The table gives distance to the site's neighbours, density of states near the Fermi level and change in volume per atom of 9 point defects in crystals that contain titanium. These are calculated values, obtained with PBEsol in VASP.

| crystal | crystal structure | defect | mean distance to neighbours (Å) | DOS within 0.4 eV of the Fermi level (states/eV per atom) | change in volume (%) |
|---|---|---|---|---|---|
| TiTaCN | R3m | 25% O | 2.2722 | 0.32 | 0.7 |
| Zr2HfTiN4 | P2/m | C-doped, cell of 32 atoms | 2.2254 | 0.34 | 0.5 |
| HfTiN2 | Pmmn | W-doped, cell of 32 atoms | 2.1986 | 0.36 | 0.2 |
| HfTi2N3 | I4/mmm | 25% Zr | 2.2074 | 0.37 | 4.2 |
| TiFeO3 | R-3 | 25% Mn | 1.9363 | 0.41 | -1.5 |
| Ti2Ta2NbC5 | R3m | 20% P | 2.5943 | 0.43 | 9.0 |
| TiSi | Cmmm | Ta-doped, cell of 32 atoms | 2.7503 | 0.59 | 0.7 |
| Ti2Ag | I4/mmm | Zn-doped, cell of 27 atoms | 2.8674 | 0.80 | -0.6 |
| Ti | P6/mmm | 11.1% Hf | 2.8883 | 1.15 | 3.3 |

In most cases, a larger distance to the site's neighbours goes with a higher density of states near the Fermi level. TiTaCN with 25% O and TiFeO3 with 25% Mn do not fit. With 2.2722 Å against 1.9363 Å, TiTaCN with 25% O has the larger distance to the site's neighbours. Its density of states near the Fermi level, 0.32 states/eV per atom, is nonetheless lower than that of TiFeO3 with 25% Mn, 0.41 states/eV per atom.